### Fermi velocity, formation energy and Drude plasma energy of crystals of the CsCl type

Below are 14 crystals of the CsCl type. For each one the table gives the Fermi velocity, formation energy and Drude plasma energy, as calculated with r2SCAN in the unnamed code.

| crystal | mean Fermi velocity (×10⁵ m/s) | formation energy (eV/atom) | Drude plasma energy (eV) |
|---|---|---|---|
| TiCu | 3.83 | -0.10 | 4.156 |
| NbV | 4.09 | 0.06 | 8.315 |
| ZrMo | 4.63 | 0.11 | 8.542 |
| WSi | 4.83 | 0.21 | 8.187 |
| VRe | 5.27 | -0.44 | 5.436 |
| TaNb | 5.56 | 0.01 | 9.028 |
| VW | 5.78 | -0.08 | 7.819 |
| ScRu | 5.91 | -0.58 | 7.603 |
| BaZn | 6.33 | -0.16 | 4.957 |
| TaW | 6.95 | -0.10 | 8.086 |
| NbW | 7.95 | -0.04 | 8.208 |
| MgPd | 8.36 | -0.72 | 7.793 |
| ZrOs | 9.71 | -0.64 | 4.804 |
| AuSn | 12.87 | 0.08 | 9.335 |

The table spans formation energy values from -0.72 eV/atom for MgPd up to 0.21 eV/atom for WSi. There is a general tendency for the formation energy to be higher in crystals whose Drude plasma energy is higher.

Exceptions exist. For MgPd, the Drude plasma energy is 7.793 eV and the formation energy -0.72 eV/atom, for TiCu they are 4.156 eV and -0.10 eV/atom, so the Drude plasma energy of MgPd is higher while its formation energy is lower. TaNb and WSi are another exception: TaNb has the higher Drude plasma energy (9.028 eV against 8.187 eV), yet its formation energy is lower (0.01 eV/atom against 0.21 eV/atom). A similar Drude plasma energy does not guarantee a similar formation energy. For VW the values are 7.819 eV and -0.08 eV/atom, for MgPd they are 7.793 eV and -0.72 eV/atom.